Computed work function and density of states near the Fermi level for a set of films with (110) faces

Calculated work function and density of states near the Fermi level are given below for 7 films with (110) faces. All values were obtained with RPBE using PySCF. These calculations start from structures that had already been relaxed with PBEsol.

| crystal | crystal structure | film | work function (eV) | DOS within 0.2 eV of the Fermi level (states/eV per atom) |
|---|---|---|---|---|
| Ta(110) | bcc | 13.9 Å | 4.80 | 1.226 |
| W(110) | bcc | 17.9 Å | 4.80 | 0.592 |
| TaNb(110) | CsCl type | 7.0 Å | 4.74 | 1.169 |
| LiPb(110) | – | 10 Å, Pb at the surface | 4.21 | 0.459 |
| Sn(110) | I4_1/amd | 10.3 Å | 4.10 | 0.526 |
| Li(110) | – | 10 Å, Li at the surface | 3.48 | 0.487 |
| La(110) | fcc | 10.9 Å | 2.66 | 1.389 |

The work function and the density of states near the Fermi level do not appear to be related in any consistent way here. W(110) and TaNb(110) have almost the same work function (4.80 eV and 4.74 eV) but clearly different values of density of states near the Fermi level (0.592 states/eV per atom and 1.169 states/eV per atom).